# Computed band gap, lattice parameter a and formation energy of crystals of space group P-3m1 that contain selenium

Listed below are the band gap, lattice parameter a and formation energy of 7 crystals of space group P-3m1 that contain selenium. The values were calculated with SIESTA 5.4.2 at the vdW-DF-cx level. The mean atomic mass column is determined by the formula of each crystal, not by the calculations.

```
crystal   band gap (eV)  mean atomic mass (u)  a (Å)  formation energy (eV/atom)
Bi2Se             0.000                 165.6   4.24                      -0.191
Hf2TiSe6          0.000                  97.6   3.68                      -1.324
SnTeSe            0.000                 108.4   4.01                      -0.166
Ga2TeSe           0.394                  86.5   3.95                      -0.440
MoTeSe            0.435                 100.8   3.43                      -0.409
WTeSe             0.590                 130.1   3.42                      -0.215
MoSeS             0.596                  69.0   3.23                      -0.954
```

A larger band gap is generally accompanied by a smaller lattice parameter a, although the trend is not strict. One counterexample is found in Ga2TeSe, whose band gap is larger than that of Hf2TiSe6 (0.394 eV against 0.000 eV) while its lattice parameter a is larger (3.95 Å against 3.68 Å).